The table lists mean nearest-neighbour distance and band gap for 8 crystals of space group Pnma. All values were calculated with PBE+D3(BJ) in CP2K.

```
crystal,mean nearest-neighbour distance (Å),band gap (eV)
SrInSn,3.147,0.000
SrGaIn,2.996,0.000
Sb2Te3,2.929,0.496
CdSnO3,2.132,0.569
BiSI,2.839,1.607
LiMgAs,2.601,1.668
BiSCl,2.754,1.700
BiSBr,2.790,1.789
```

Down the group the band gap shows no consistent rise or fall: BiSCl 1.700 eV, BiSBr 1.789 eV, BiSI 1.607 eV. The table shows a tendency: a larger mean nearest-neighbour distance goes mostly with a smaller band gap. Against the trend, BiSBr has a larger mean nearest-neighbour distance than CdSnO3, 2.790 Å against 2.132 Å, and a band gap that is larger, 1.789 eV against 0.569 eV. Of the crystals listed, 3 contain sulfur. For them the band gap averages 1.699 eV. The remaining crystals average 0.547 eV.